# Calculated maximum zone-centre phonon frequency without LO shift, longitudinal speed of sound and minimum direct gap for a set of crystals of space group R-3

The following table presents the maximum zone-centre phonon frequency without LO shift, longitudinal speed of sound and minimum direct gap of 14 crystals of space group R-3, as calculated with PBE using VASP.

```
crystal    max. phonon at Γ, no LO shift (cm⁻¹)  longitudinal speed of sound (km/s)  minimum direct gap (eV)
Al2O3                                    712.65                                 9.8                      5.7
AlInS3                                   359.03                                 5.6                      1.5
Li6MoO6                                  741.50                                 7.2                      2.5
ZnSnCl6                                  287.65                                 3.6                      1.7
ZnSiCl6                                  351.25                                 4.2                      2.2
Ti2SnPbO6                                631.32                                 5.0                      2.1
SiSn3O8                                  685.96                                 7.2                      1.1
CaSnBi2O6                                589.48                                 4.2                      2.7
SnPbBi2O6                                560.00                                 3.5                      1.8
ZnGeCl6                                  291.21                                 3.8                      1.4
MgSnO3                                   598.93                                 6.7                      2.8
ZnPbCl6                                  245.87                                 3.0                      0.8
TaAg2SbO6                                819.40                                 5.8                      1.7
ScAlO3                                   675.58                                 9.2                      4.5
```

As a rule, though with some deviations, the crystals whose longitudinal speed of sound is higher are also those whose maximum zone-centre phonon frequency without LO shift is higher. A counterexample is provided by ScAlO3 and TaAg2SbO6. With a longitudinal speed of sound of 9.2 km/s, ScAlO3 exceeds the 5.8 km/s of TaAg2SbO6 in this respect, yet its maximum zone-centre phonon frequency without LO shift is lower: 675.58 cm⁻¹, as opposed to 819.40 cm⁻¹ for TaAg2SbO6. Among the crystals in the table, 9 contain oxygen. Their mean maximum zone-centre phonon frequency without LO shift is 668.31 cm⁻¹, compared with 307.00 cm⁻¹ for the remainder.